The table lists 12 films with (110) faces that contain oxygen together with their electron affinity and minimum direct gap. All values were calculated with HSE06 in VASP. Before these calculations, each structure had been relaxed with PBE.

| crystal | crystal structure | film | electron affinity (eV) | minimum direct gap (eV) |
|---|---|---|---|---|
| ZrO2(110) | I4_1/amd | 7.1 Å | 2.2 | 4.79 |
| MgO(110) | – | 10 Å, Mg at the surface | 2.3 | 3.43 |
| AlHO2(110) | Pnma | 6.9 Å | 2.4 | 5.09 |
| SiO2(110) | C222_1 | 4.4 Å | 2.4 | 7.27 |
| MgZnO2(110) | P4/mmm | 6.4 Å | 2.9 | 4.00 |
| MgZn2O3(110) | Cmc2_1 | 9.7 Å | 3.4 | 3.50 |
| SiGeO4(110) | C222_1 | 5.1 Å | 3.8 | 6.01 |
| TiO2(110) | I4_1/amd | 6.7 Å | 3.9 | 3.62 |
| Mg5Zn2O7(110) | – | 10 Å, Zn at the surface | 4.1 | 2.67 |
| ZnO(110) | rock salt | 10.7 Å | 4.8 | 1.44 |
| In2Ge2O7(110) | C2/m | 16.0 Å | 5.5 | 3.31 |
| GeSnO4(110) | I4_1md | 7.0 Å | 6.0 | 3.19 |

- For the electron affinity, the two ends of the range are GeSnO4(110) and ZrO2(110). GeSnO4(110) sits at the top with 6.0 eV, and ZrO2(110) sits at the bottom with 2.2 eV.
- The electron affinity and the minimum direct gap tend to move in opposite directions. A crystal with a larger electron affinity usually has a smaller minimum direct gap.
- Not every pair fits. Compare SiGeO4(110) (electron affinity 3.8 eV, minimum direct gap 6.01 eV) with MgO(110) (electron affinity 2.3 eV, minimum direct gap 3.43 eV). The electron affinity is larger for SiGeO4(110), and yet the minimum direct gap is larger.
- Averaged over the 3 crystals that contain germanium, the electron affinity is 5.1 eV. Averaged over all other crystals, it is 3.2 eV.